Calculated with PBE in GPAW 26.7.0, the density, mean nearest-neighbour distance and net spin moment per atom of 7 crystals of space group P4mm are collected in the table below.

```
crystal	density (g/cm³)	mean nearest-neighbour distance (Å)	net moment per atom (μB)
Fe2CoNi2Pt5	15.33	2.664	1.1
FeNiPtW	14.97	2.611	0.8
ZnCrGaFe	7.47	2.584	1.2
MnFe2Ni8Pd	8.82	2.514	1.2
HfFeCo3Ni3	10.03	2.509	1.0
FeNi	8.36	2.505	1.6
NbCoMo2O10	4.13	1.757	0.3
```

In most cases, the crystals whose density is higher also have a larger mean nearest-neighbour distance. Not every pair follows this. For HfFeCo3Ni3, the density is higher than for ZnCrGaFe (10.03 g/cm³ against 7.47 g/cm³), but the mean nearest-neighbour distance is smaller (2.509 Å against 2.584 Å). The highest density in the table belongs to Fe2CoNi2Pt5 (15.33 g/cm³), the lowest to NbCoMo2O10 (4.13 g/cm³). With PBE, volumes tend to come out slightly too large, so the densities are slightly too low.